For 11 crystals with the spinel structure that contain oxygen, the density and mean nearest-neighbour distance were calculated with SevenNet-0 using SevenNet, and the results are given below. The mean atomic mass is not a calculated result but follows from the formula.

\begin{tabular}{lrrr}
\hline
crystal & density (g/cm³) & mean atomic mass (u) & mean nearest-neighbour distance (Å) \\
\hline
MgAl2O4 & 3.464 & 20.3 & 1.94 \\
MgCr2O4 & 4.186 & 27.5 & 2.01 \\
Al2CoO4 & 4.295 & 25.3 & 1.94 \\
MnCr2O4 & 4.661 & 31.8 & 2.04 \\
TiNi2O4 & 5.105 & 32.7 & 1.92 \\
MgIn2O4 & 5.670 & 45.4 & 2.10 \\
Ga2CoO4 & 5.741 & 37.5 & 2.01 \\
Ni2CuO4 & 5.743 & 35.0 & 1.95 \\
MnIn2O4 & 5.992 & 49.8 & 2.15 \\
In2FeO4 & 6.163 & 49.9 & 2.12 \\
In2CuO4 & 6.465 & 51.0 & 2.09 \\
\hline
\end{tabular}

- Of all entries, MnIn2O4 has the largest mean nearest-neighbour distance, 2.15 Å, and TiNi2O4 the smallest, 1.92 Å.
- The mean atomic mass generally follows the mean nearest-neighbour distance: a larger mean nearest-neighbour distance mostly comes with a higher mean atomic mass.
- Compare MgCr2O4 and TiNi2O4: the mean nearest-neighbour distance is 2.01 Å for MgCr2O4 and 1.92 Å for TiNi2O4, yet the mean atomic mass of MgCr2O4, 27.5 u, is lower than that of TiNi2O4, 32.7 u.